# Calculated band gaps on the k-point mesh of crystals that contain nickel

The following table gathers calculated band gaps on the k-point mesh for 16 crystals that contain nickel. The calculations were performed in VASP at the r2SCAN level. The geometries used here are those obtained from an earlier relaxation with PBE+U. Zero stands for any gap under 0.1 eV. The mean atomic mass depends only on the formula and is therefore not a calculated quantity.

| crystal | gap on the k-point mesh (eV) | mean atomic mass (u) |
|---|---|---|
| Li4AlNi3O8 (R-3m) | 0.0 | 22.43 |
| V2Ni2PbO8 (R-3) | 2.3 | 42.65 |
| PrNiO3 (Pnma) | 0.0 | 49.52 |
| BaHo2Ni2O7 (C2/m) | 0.0 | 58.05 |
| LiZrNiO4 (Pmc2_1) | 0.6 | 31.55 |
| NiPdPt2O6 (Cmmm) | 0.9 | 65.13 |
| Na2Ni5Ge4O14 (P-1) | 1.5 | 34.16 |
| Sr3FeNiO6 (R-3c) | 0.0 | 43.04 |
| K4V2NiO6 (C2/m) | 0.2 | 31.77 |
| Li5Ni3As4O16 (Pm) | 0.0 | 27.37 |
| NiAg3B3O7 (P-1) | 1.1 | 37.62 |
| ScNiF5 (Cmcm) | 2.8 | 28.38 |
| Li4Cr3NiO8 (C2/m) | 0.0 | 23.15 |
| Ba4Ni6SO16 (Fmm2) | 0.9 | 44.06 |
| Sr2CdNi3O6 (Fmmm) | 0.3 | 46.64 |
| K3FeNi2F9 (P6_3/mmc) | 0.7 | 30.77 |

With mean atomic masses of 42.65 u and 43.04 u, V2Ni2PbO8 and Sr3FeNiO6 are hardly distinguishable in this respect, yet the band gap on the k-point mesh is 2.3 eV for the one and 0.0 eV for the other. No evident connection between the mean atomic mass and the band gap on the k-point mesh emerges from these values.